### Calculated bulk modulus and maximum zone-centre phonon frequency without LO shift for crystals that contain selenium

For 14 crystals that contain selenium, I calculated bulk modulus and maximum zone-centre phonon frequency without LO shift with PBEsol in VASP, and the table collects them. Unlike the other columns, the mean atomic mass follows from the formula alone.

| crystal | bulk modulus (GPa) | max. phonon at Γ, no LO shift (cm⁻¹) | mean atomic mass (u) |
|---|---|---|---|
| MgSnSeC (R3m) | 50.00 | 641.4 | 58 |
| LiGeBSe4 (I-4) | 35.10 | 598.3 | 58 |
| Li4PbSe2I2 (P4/mmm) | 25.82 | 434.0 | 72 |
| Sc2AlGaSe6 (R3) | 52.49 | 321.1 | 66 |
| Cd2HgSeS2 (Imm2) | 57.94 | 281.0 | 95 |
| MgMnTeSe (Pmm2) | 45.47 | 267.0 | 71 |
| Pt2Te2SeS (P3m1) | 72.72 | 263.9 | 126 |
| MgSnSe3 (R-3) | 58.70 | 252.3 | 76 |
| Sb2TeSeS (P2_1/m) | 27.78 | 249.1 | 96 |
| Na3SbSe4 (I-43m) | 22.39 | 248.0 | 63 |
| Rb4HfSe4 (P-43m) | 15.74 | 235.2 | 93 |
| ZnHgSe2 (P6_3mc) | 55.86 | 223.9 | 106 |
| Zn2TeSe (R3m) | 56.53 | 212.4 | 84 |
| AgAuSe (Cmcm) | 39.64 | 210.3 | 128 |

MgSnSeC has the highest maximum zone-centre phonon frequency without LO shift here (641.4 cm⁻¹), and AgAuSe the lowest (210.3 cm⁻¹). There is a tendency for maximum zone-centre phonon frequency without LO shift and mean atomic mass to move in opposite directions: where the maximum zone-centre phonon frequency without LO shift is higher, the mean atomic mass is usually lower. Not every crystal follows the trend. For Cd2HgSeS2 the maximum zone-centre phonon frequency without LO shift is 281.0 cm⁻¹, higher than the 248.0 cm⁻¹ of Na3SbSe4, and still its mean atomic mass (95 u) is higher than that of Na3SbSe4 (63 u). The maximum zone-centre phonon frequency without LO shift of Zn2TeSe (212.4 cm⁻¹) is close to that of AgAuSe (210.3 cm⁻¹). Their mean atomic mass, however, is 84 u and 128 u respectively.